Below are the substitution energy and maximum gap near the Fermi level of 8 zirconium-doped crystals. All values come from calculations with r2SCAN in VASP.

| crystal | crystal structure | defect | substitution energy (eV) | max. gap near the Fermi level (eV) |
|---|---|---|---|---|
| YScF6 | Fm-3m | Zr-doped, cell of 32 atoms | 3.400 | 7.0 |
| CaF2 | fluorite | Zr-doped, cell of 24 atoms | 4.027 | 6.8 |
| ScTaO4 | P2/c | Zr-doped, cell of 24 atoms | 1.896 | 4.4 |
| Ba2LaTaO6 | R-3 | Zr-doped, cell of 40 atoms | 1.697 | 4.1 |
| SrTiO3 | cubic perovskite | Zr-doped, cell of 35 atoms | -0.333 | 2.4 |
| Sr3Ti2O7 | I4/mmm | Zr-doped, cell of 48 atoms | -0.168 | 2.4 |
| InAlN2 | I-42d | Zr-doped, cell of 32 atoms | -1.962 | 2.0 |
| Sc5GaN6 | C2/m | Zr-doped, cell of 36 atoms | 0.203 | 0.8 |

Among these crystals, Zr-doped CaF2 has the highest substitution energy, at 4.027 eV, while Zr-doped InAlN2 has the lowest, at -1.962 eV. Where the substitution energy is higher, the maximum gap near the Fermi level is usually larger too. With a substitution energy of 0.203 eV, Zr-doped Sc5GaN6 exceeds Zr-doped SrTiO3 (-0.333 eV) in this respect, yet the maximum gap near the Fermi level of Zr-doped Sc5GaN6, 0.8 eV, is smaller than that of Zr-doped SrTiO3, 2.4 eV.